For 10 crystals that contain aluminium, density of states near the Fermi level, volume per atom and formation energy were calculated with LDA using GPAW. The results are given below.

```json
[
  {"crystal": "Al6CuAg", "structure": "P4/mmm", "DOS within 0.2 eV of the Fermi level (states/eV per atom)": 0.353, "volume per atom (Å³)": 15.20, "formation energy (eV/atom)": -0.0077},
  {"crystal": "Al3NiIrRu", "structure": "P4mm", "DOS within 0.2 eV of the Fermi level (states/eV per atom)": 0.267, "volume per atom (Å³)": 12.50, "formation energy (eV/atom)": -0.7809},
  {"crystal": "Al3Ru2", "structure": "I4/mmm", "DOS within 0.2 eV of the Fermi level (states/eV per atom)": 0.270, "volume per atom (Å³)": 13.19, "formation energy (eV/atom)": -0.6681},
  {"crystal": "LuAl2", "structure": "cubic Laves", "DOS within 0.2 eV of the Fermi level (states/eV per atom)": 0.621, "volume per atom (Å³)": 18.25, "formation energy (eV/atom)": -0.5051},
  {"crystal": "AlRh", "structure": "NiAs type", "DOS within 0.2 eV of the Fermi level (states/eV per atom)": 0.654, "volume per atom (Å³)": 13.57, "formation energy (eV/atom)": -0.7307},
  {"crystal": "ZnAlIn", "structure": "P4mm", "DOS within 0.2 eV of the Fermi level (states/eV per atom)": 0.351, "volume per atom (Å³)": 19.03, "formation energy (eV/atom)": 0.1263},
  {"crystal": "Ti4Al3", "structure": "P6/mmm", "DOS within 0.2 eV of the Fermi level (states/eV per atom)": 0.599, "volume per atom (Å³)": 15.43, "formation energy (eV/atom)": -0.3724},
  {"crystal": "AlPtPb", "structure": "Imma", "DOS within 0.2 eV of the Fermi level (states/eV per atom)": 0.249, "volume per atom (Å³)": 18.77, "formation energy (eV/atom)": -0.3574},
  {"crystal": "AlGaAu", "structure": "half-Heusler", "DOS within 0.2 eV of the Fermi level (states/eV per atom)": 0.286, "volume per atom (Å³)": 17.84, "formation energy (eV/atom)": -0.4027},
  {"crystal": "Al3RhN", "structure": "Pm-3m", "DOS within 0.2 eV of the Fermi level (states/eV per atom)": 0.279, "volume per atom (Å³)": 11.84, "formation energy (eV/atom)": -0.6009}
]
```

The highest formation energy in the table belongs to ZnAlIn (0.1263 eV/atom), the lowest to Al3NiIrRu (-0.7809 eV/atom). In general, where the formation energy is higher, the volume per atom is larger too. The tendency does not hold for Al6CuAg compared with LuAl2. Although the formation energy of Al6CuAg is higher (-0.0077 eV/atom against -0.5051 eV/atom), its volume per atom, 15.20 Å³, is smaller than the 18.25 Å³ of LuAl2.